### Density, band gap and mean nearest-neighbour distance in crystals that contain copper from calculations

This table lists the density, band gap and mean nearest-neighbour distance of 7 crystals that contain copper. The values were calculated with PBEsol+D3(BJ) in Quantum ESPRESSO 7.5. Unlike the other values, the mean atomic mass is not a result of the calculations. It is taken from the formula.

```
crystal    structure  density (g/cm³)  mean atomic mass (u)  band gap (eV)  mean nearest-neighbour distance (Å)
CuO           P3_221            7.356                    40            0.0                                1.969
CuH         wurtzite            7.220                    32            0.6                                1.689
InCuO2          R-3m            6.585                    53            0.5                                1.901
CuI      zinc blende            6.299                    95            1.3                                2.536
CuBr     zinc blende            5.676                    72            0.5                                2.389
CaCuO2        P4/mmm            5.057                    34            0.0                                2.036
CuSi2P3         Imm2            3.424                    35            0.0                                2.210
```

The table spans values of the mean nearest-neighbour distance from 1.689 Å to 2.536 Å. The top value is found for CuI. The bottom value is found for CuH. When the mean atomic mass is higher, the mean nearest-neighbour distance is usually larger too. One exception can be seen when InCuO2 is compared with CaCuO2. InCuO2 has the higher mean atomic mass, 53 u against 34 u. But its mean nearest-neighbour distance is smaller, 1.901 Å against 2.036 Å.